### Films that contain silicon: minimum direct gap, electron affinity and ionisation energy

Here, 13 films that contain silicon are listed with their minimum direct gap, electron affinity and ionisation energy. Each value was computed with PBE in VASP.

| crystal | crystal structure | film | minimum direct gap (eV) | electron affinity (eV) | ionisation energy (eV) |
|---|---|---|---|---|---|
| Mg2Si(110) | – | 11 Å, Mg at the surface | 0.428 | 3.710 | 3.96 |
| Si3PbC4(11-20) | P3m1 | 8.1 Å | 0.321 | 3.942 | 4.20 |
| SiGe(010) | Cm | 6.0 Å, H-capped | 1.435 | 3.326 | 4.76 |
| CdSiN2(11-20) | R3m | 9.5 Å | 0.372 | 4.674 | 5.00 |
| SiGe2(100) | Pmn2_1 | 4.0 Å, H-capped | 2.110 | 2.977 | 5.02 |
| SiC(110) | zinc blende | 4.7 Å, H-capped | 2.865 | 2.517 | 5.24 |
| MgSiAs2(010) | Pna2_1 | 8.4 Å | 1.396 | 4.024 | 5.33 |
| ZnSiN2(11-20) | R3m | 9.3 Å | 1.130 | 4.275 | 5.40 |
| SnSiO4(100) | Pmn2_1 | 7.5 Å | 0.462 | 6.019 | 6.48 |
| TaSi2BiO8(100) | I-4m2 | 10.3 Å | 2.365 | 4.234 | 6.60 |
| Ga2SiGeO7(010) | Cm | 12.2 Å | 2.014 | 5.308 | 7.21 |
| Si7S12O2(110) | – | 14 Å, O at the surface | 3.147 | 4.381 | 7.52 |
| HfSiO4(10-10) | P6_3mc | 5.1 Å | 4.528 | 3.082 | 7.61 |

Of all crystals in the table, HfSiO4(10-10) has the largest minimum direct gap, at 4.528 eV. Si3PbC4(11-20) has the smallest minimum direct gap, at 0.321 eV. When the ionisation energy is higher, the minimum direct gap is usually larger too. One exception can be seen when SnSiO4(100) is compared with SiGe2(100). SnSiO4(100) has the higher ionisation energy, 6.48 eV against 5.02 eV. But its minimum direct gap is smaller, 0.462 eV against 2.110 eV. The mean minimum direct gap differs between two groups. It is 2.503 eV for the 5 crystals that contain oxygen. It is 1.257 eV for the others.